This file holds mean nearest-neighbour distance and density for 14 crystals of space group C2/m. The values come from PBE calculations run in VASP. The mean atomic mass is given by the formula of each crystal. It is not a result of the calculations.

```
crystal     mean nearest-neighbour distance (Å)  density (g/cm³)  mean atomic mass (u)
MgAl5                                    2.8797            2.532                 26.54
TiAl5                                    2.8071            3.086                 30.46
Mn4ZnO8                                  1.9469            4.642                 31.78
Y4SbClO4                                 2.4120            5.022                 57.68
AlIn2Sb2N                                2.3491            5.643                 85.69
Sc2InN3                                  2.2569            5.672                 41.13
ZrTi3N4                                  2.1168            5.872                 36.36
In3Ag5O4                                 2.1390            6.439                 78.98
Ni5Se8                                   2.4075            6.642                 71.17
NiIrSi4                                  2.3740            6.949                 60.54
Zr2NbN3                                  2.2603            7.533                 52.90
HfNbW2O8                                 2.0187            8.916                 63.92
In3Au5O4                                 2.1422            9.621                116.11
SrHfAu8Sb4                               2.8217           12.269                166.35
```

Knowing the mean nearest-neighbour distance of a crystal here does not help predict its density. The largest mean nearest-neighbour distance belongs to MgAl5 (2.8797 Å). The smallest mean nearest-neighbour distance belongs to Mn4ZnO8 (1.9469 Å).